### Point defects in crystals that contain silicon: calculated outward shift of the neighbours and defect formation energy

For 12 point defects in crystals that contain silicon, the outward shift of the neighbours and defect formation energy were calculated with PET-MAD-S 1.6 using UPET, and the values are given below.

| crystal | crystal structure | defect | mean outward shift of neighbours (Å) | defect formation energy (eV) |
|---|---|---|---|---|
| Ti6SiGe2 | P-62m | Ti-on-Ge antisite, cell of 54 atoms | 0.1 | 3.2 |
| Si3Ge3Sn2 | Cm | Ge-on-Si antisite (next to 3 Ge and 1 Sn), cell of 32 atoms | 0.0 | -0.1 |
| WSi2 | I4/mmm | Si-on-W antisite, cell of 27 atoms | 0.0 | 3.7 |
| Ru4Si3Ge | R3 | Ge-on-Si antisite, cell of 32 atoms | 0.0 | 0.8 |
| Ti3NbSi4 | Pmmm | Si vacancy (site 1 of 2), +1% biaxial strain in the (001) plane, cell of 31 atoms | 0.0 | 1.4 |
| TaWMoSi6 | Fmm2 | Si vacancy (next to 3 Mo, 5 Si, 1 Ta and 1 W), cell of 26 atoms | 0.0 | 2.1 |
| W3Mo2Si10 | C2/m | Mo vacancy, cell of 29 atoms | 0.0 | 4.2 |
| TiSi2 | Fddd | Ti vacancy, cell of 35 atoms | 0.0 | 2.5 |
| Si2Ge5C5 | Pm | C-on-Si antisite (3-fold site), cell of 24 atoms | 0.0 | 3.8 |
| Ti3Co3Si2Ge | P-62m | Ti vacancy, cell of 26 atoms | -0.1 | 3.1 |
| TaSiC2 | P3m1 | Si-on-Ta antisite (site 2 of 2), cell of 32 atoms | -0.2 | 0.3 |
| SiGe | wurtzite | Si vacancy, cell of 35 atoms | -0.3 | 3.1 |

No clear relation between the outward shift of the neighbours and the defect formation energy is seen in this table. For the Mo vacancy in W3Mo2Si10 a defect formation energy of 4.2 eV was obtained, the highest in the set, and for the Ge-on-Si antisite in Si3Ge3Sn2 one of -0.1 eV, the lowest. A mean defect formation energy of 3.3 eV is found for the 3 crystals that contain tungsten, compared with 2.0 eV for the rest. The defect energies are calculated for neutral defects, with atoms exchanged with the pure elements.